Listed are 11 point defects in crystals that contain nitrogen with their distance to the site's neighbours and change in volume per atom, as calculated with PET-OMAD-S in UPET 0.3.1.

| crystal | crystal structure | defect | mean distance to neighbours (Å) | change in volume (%) |
|---|---|---|---|---|
| Al2Ga3N5 | Cm | 20% O | 2.07 | 4.003 |
| WMoN2 | P6_3/mmc | 12.5% Sb | 2.32 | 2.163 |
| GaIn3N4 | P-42m | 16.7% Pb, +0.75% biaxial strain in the (001) plane | 2.22 | 1.781 |
| GaInN2 | P3m1 | 25% O | 2.16 | 1.413 |
| TaNb2CN2 | Immm | 25% Hf | 2.21 | 1.300 |
| HfTiN2 | P-3m1 | 12.5% C | 2.21 | 1.288 |
| TaNbN2 | Pmma | Zr-doped, cell of 32 atoms | 2.24 | 0.649 |
| Hf2Ti3N5 | I4/mmm | 10% O | 2.18 | 0.064 |
| AlGa2N3 | R3 | Ge-doped, cell of 48 atoms | 1.89 | -0.116 |
| ZrHfN2 | P3m1 | 11.1% Ti | 2.21 | -1.037 |
| YSc5N6 | P-3m1 | Al-doped, cell of 36 atoms | 2.19 | -1.218 |

The largest change in volume per atom is found for Al2Ga3N5 with 20% O and the smallest change in volume per atom for Al-doped YSc5N6, at 4.003 % and -1.218 %. There is no evident relation between the distance to the site's neighbours and the change in volume per atom among the crystals listed. Of the crystals listed, 4 contain gallium. Their mean change in volume per atom is 1.770 %, compared with 0.458 % for the others.